Calculations with PET-MAD-S 1.6, run in UPET 0.3.1, gave the transverse speed of sound, bulk modulus and mean nearest-neighbour distance of 12 crystals that contain bromine, which are listed in the table.

\begin{tabular}{lrrr}
\hline
crystal & transverse speed of sound (km/s) & bulk modulus (GPa) & mean nearest-neighbour distance (Å) \\
\hline
Cs3HBr2 (P-6m2) & 1.1 & 10.7 & 3.49 \\
Cs4Au4I7Br5 (Cmm2) & 1.1 & 16.5 & 2.88 \\
PdPtBr8 (Imm2) & 1.1 & 27.0 & 2.46 \\
CsSrBr2Cl (Pm) & 1.6 & 17.4 & 3.09 \\
CsSrBrCl2 (P4mm) & 1.6 & 17.2 & 3.05 \\
Li3AuBr4 (I4/mmm) & 1.6 & 33.1 & 2.71 \\
Rb2Na2PBr (P4mm) & 1.8 & 16.8 & 3.08 \\
K2Na3Br5 (I4/mmm) & 1.9 & 18.8 & 2.98 \\
Ta2Br (C2/m) & 2.2 & 135.1 & 2.69 \\
Ac4AsPH4Br2 (C2/m) & 2.2 & 43.1 & 2.73 \\
NaLiBrCl (R3m) & 2.3 & 27.6 & 2.71 \\
Na5LiBr2Cl4 (C2) & 2.4 & 26.1 & 2.74 \\
\hline
\end{tabular}

- Of the crystals in the table, Ta2Br had the highest bulk modulus, at 135.1 GPa, and Cs3HBr2 the lowest bulk modulus, at 10.7 GPa.
- On the whole, the mean nearest-neighbour distance was smaller where the bulk modulus was higher, although the tendency was not strict.
- CsSrBr2Cl did not follow this tendency. Its bulk modulus was higher than that of Cs4Au4I7Br5 (17.4 GPa against 16.5 GPa), yet its mean nearest-neighbour distance was larger, at 3.09 Å against 2.88 Å.
- Ac4AsPH4Br2 and PdPtBr8 were a further exception: Ac4AsPH4Br2 had the higher bulk modulus of the two (43.1 GPa against 27.0 GPa), yet its mean nearest-neighbour distance was larger than that of PdPtBr8 (2.73 Å against 2.46 Å).